### Computed values: mean nearest-neighbour distance, Young's modulus and maximum zone-centre phonon frequency without LO shift of crystals of space group Cm

Calculations with MACE-MPA-0 in MACE 0.3.16 gave the mean nearest-neighbour distance, Young's modulus and maximum zone-centre phonon frequency without LO shift of 15 crystals of space group Cm. These values are collected in the table.

```
crystal       mean nearest-neighbour distance (Å)  Young's modulus (GPa)  max. phonon at Γ, no LO shift (cm⁻¹)
InAgHg2Se4                                 2.6512                     31                                191.96
TiAlIn2SbAs3                               2.5757                     32                                302.45
Mg5MnTe4Se2                                2.6601                     36                                256.30
AlGa2InSe6                                 2.4922                     48                                260.94
AlGaIn3P5                                  2.4520                     92                                402.47
Ga5As3P2                                   2.4240                     99                                345.12
Ni3Sn2Sb2                                  2.6176                    113                                218.59
Al5NiCu2Ag2                                2.4844                    118                                330.62
FeCoPd2                                    2.5512                    152                                218.81
Ti2CuW2                                    2.6604                    162                                237.35
Y2TaAsO8                                   1.9560                    181                                796.06
Y2ScInN4                                   2.3219                    246                                563.86
Sc4TiPN4                                   2.1930                    249                                491.95
ZrNb2WN4                                   2.1865                    314                                508.61
Ta3Nb3CN5                                  2.1975                    432                                633.83
```

The mean nearest-neighbour distance tends to fall as the maximum zone-centre phonon frequency without LO shift rises. It is mostly smaller where the maximum zone-centre phonon frequency without LO shift is higher. Mg5MnTe4Se2 is an exception. Its maximum zone-centre phonon frequency without LO shift is higher than that of Ni3Sn2Sb2, 256.30 cm⁻¹ against 218.59 cm⁻¹. Yet its mean nearest-neighbour distance is larger, 2.6601 Å against 2.6176 Å. Split the table in two. The 4 crystals that contain nitrogen average 549.56 cm⁻¹ in maximum zone-centre phonon frequency without LO shift. The others average 323.70 cm⁻¹. Y2TaAsO8 has the highest maximum zone-centre phonon frequency without LO shift in the table, at 796.06 cm⁻¹. InAgHg2Se4 has the lowest, at 191.96 cm⁻¹.

Some of these crystals exist only on paper. Calculations of this kind do not show which can be made.